The table lists 10 films with (11-20) faces. For each, the density of states near the Fermi level, work function and surface energy come from PBE calculations run in Quantum ESPRESSO 7.5.

```
crystal         crystal structure   film  DOS within 0.2 eV of the Fermi level (states/eV per atom)  work function (eV)  surface energy (J/m²)
TaNbAsP(11-20)               P3m1  5.1 Å                                                       0.59                4.47                    1.9
NiPd(11-20)                  R-3m  4.0 Å                                                       1.85                4.66                    1.7
WSi3C4(11-20)                P3m1  7.8 Å                                                       0.27                4.79                    2.3
CoPt(11-20)                  R-3m  5.4 Å                                                       1.31                4.86                    2.0
InHg(11-20)                  R-3m  9.3 Å                                                       0.43                3.87                    0.3
ZnCuSeS(11-20)               P3m1  5.7 Å                                                       0.81                5.61                    0.4
Al3Ir(11-20)             P6_3/mmc  6.4 Å                                                       0.35                4.53                    1.3
LaY(11-20)                   P3m1  7.4 Å                                                       1.87                2.80                    0.9
CoSi2(11-20)            CdI2 type  7.0 Å                                                       0.73                4.67                    1.4
Ti4CN3(11-20)                R-3m  4.5 Å                                                       0.44                3.55                    3.0
```

The work function is largest for ZnCuSeS(11-20) (5.61 eV) and smallest for LaY(11-20) (2.80 eV). In this table the work function and the surface energy show no clear relation.